Using VASP 6.6.1 and PBEsol, the Drude plasma energy, shear modulus and Poisson's ratio were calculated for 8 crystals that contain tantalum. The results are tabulated below.

| crystal | structure | Drude plasma energy (eV) | shear modulus (GPa) | Poisson's ratio |
|---|---|---|---|---|
| Ta3Mo | Fm-3m | 8.5 | 69.6 | 0.36 |
| TiTaW2 | Cmm2 | 6.0 | 75.4 | 0.35 |
| TaNi2Si2 | I4/mmm | 4.0 | 83.2 | 0.33 |
| TiTa3N2 | P3m1 | 5.2 | 124.2 | 0.30 |
| Ta2VMoC2 | P3m1 | 4.1 | 132.9 | 0.28 |
| HfTaC2 | P-3m1 | 5.0 | 170.9 | 0.24 |
| Ta2NbCN2 | P3m1 | 4.0 | 217.2 | 0.23 |
| HfTaSi | Ima2 | 4.0 | 123.5 | 0.23 |

In general, the Poisson's ratio rises with the Drude plasma energy, though not in every case. A case that does not fit is the comparison of HfTaC2 (Drude plasma energy 5.0 eV, Poisson's ratio 0.24) with TaNi2Si2 (Drude plasma energy 4.0 eV, Poisson's ratio 0.33), where the higher Drude plasma energy is accompanied by a lower Poisson's ratio.